### Minimum direct gap and ionisation energy of films with (100) faces

This table gives calculated minimum direct gap and ionisation energy for 7 films with (100) faces. The method is revTPSS, and the calculations were done in VASP 6.6.1. Before these calculations, the structures had been relaxed with PBEsol.

| crystal | crystal structure | film | minimum direct gap (eV) | ionisation energy (eV) |
|---|---|---|---|---|
| In3AsPN(100) | Imm2 | 4.0 Å | 0.454 | 4.686 |
| YSc2InN4(100) | I-4m2 | 11.6 Å | 1.105 | 3.644 |
| TaNbO5(100) | Pmn2_1 | 9.6 Å | 2.232 | 6.165 |
| BaZnSO(100) | Cmcm | 5.9 Å | 2.261 | 4.595 |
| PbBr2(100) | rutile | 17.6 Å | 2.996 | 6.617 |
| HfO2(100) | Pca2_1 | 10.4 Å | 4.376 | 7.157 |
| Cs3H3Br2F4(100) | – | 9 Å, Br at the surface | 4.517 | 6.391 |

In most pairs of crystals, the one with the larger minimum direct gap also has the higher ionisation energy. YSc2InN4(100) and In3AsPN(100) go against this. Although YSc2InN4(100) has the larger minimum direct gap of the two (1.105 eV and 0.454 eV), its ionisation energy of 3.644 eV is lower than the 4.686 eV of In3AsPN(100). The minimum direct gap alone does not settle the ionisation energy. TaNbO5(100) and BaZnSO(100) are close in minimum direct gap (2.232 eV, 2.261 eV) yet differ clearly in ionisation energy (6.165 eV, 4.595 eV).